Here are the band gap and ionisation energy I got for 8 films that contain germanium. All values were calculated in GPAW with PBE0@PBE. Before these runs, the structures had already been relaxed with PBE.

```
crystal,crystal structure,film,band gap (eV),ionisation energy (eV)
ZrGeO4(001),I4_1/a,10.7 Å,6.33,9.2
Si2GeN4(010),P2_1/m,7.5 Å,2.94,7.1
SiGeO4(001),P2_1,14.3 Å,5.27,9.9
GeSnO4(100),Cmmm,9.8 Å,2.67,9.5
Ge2SnTe2S(010),Cm,6.3 Å,1.59,5.3
Si3Ge(11-20),P3m1,"11.7 Å, H-capped",2.37,5.2
SiGe5(100),Imm2,"8.1 Å, H-capped",2.37,5.2
Si5Ge(11-20),P3m1,"5.9 Å, H-capped",2.82,5.6
```

There was a general tendency for a larger band gap to go with a higher ionisation energy. This did not hold for Si2GeN4(010) compared with GeSnO4(100). With a larger band gap of 2.94 eV against 2.67 eV, Si2GeN4(010) still had a lower ionisation energy, 7.1 eV against 9.5 eV. For the 3 crystals that contain oxygen, the ionisation energy averaged 9.5 eV, compared with 5.7 eV for the remaining ones.